## The formation energy, minimum optical phonon frequency, maximum zone-centre phonon frequency without LO shift and volume per atom of crystals of space group P4mm

For each of 7 crystals of space group P4mm, the table gives the formation energy, minimum optical phonon frequency, maximum zone-centre phonon frequency without LO shift and volume per atom, computed with PBE+D3 using the SIESTA code.

\begin{tabular}{lrrrr}
\hline
crystal & formation energy (eV/atom) & min. optical phonon at Γ (cm⁻¹) & max. phonon at Γ, no LO shift (cm⁻¹) & volume per atom (Å³) \\
\hline
As2IBrO2 & -0.743 & -128.86 & 459.11 & 19.59 \\
Li2Ag2TeSe & -0.591 & 53.21 & 309.60 & 19.95 \\
In2IBrO2 & -1.179 & -72.85 & 554.45 & 21.47 \\
Sb2IBrO2 & -1.091 & 23.27 & 445.39 & 22.12 \\
Bi2IBrO2 & -1.232 & 53.66 & 437.92 & 23.34 \\
Na2Ag2TeSe & -0.599 & 53.81 & 195.59 & 23.40 \\
K2Ag2TeSe & -0.676 & 20.94 & 136.34 & 28.31 \\
\hline
\end{tabular}

K2Ag2TeSe has the largest volume per atom in the table, 28.31 Å³, and As2IBrO2 the smallest volume per atom, 19.59 Å³. A higher maximum zone-centre phonon frequency without LO shift tends to go with a smaller volume per atom in this table. The comparison of Sb2IBrO2 with Li2Ag2TeSe goes against the trend. With 445.39 cm⁻¹ to 309.60 cm⁻¹, Sb2IBrO2 has the higher maximum zone-centre phonon frequency without LO shift, but with 22.12 Å³ to 19.95 Å³, its volume per atom is the larger of the two. The phonon frequencies are tabulated below. By convention, imaginary frequencies are given as negative numbers, and any such value indicates that the structure is unstable in this arrangement. These results do not reveal whether each crystal can be produced in practice. A few of them exist only on paper.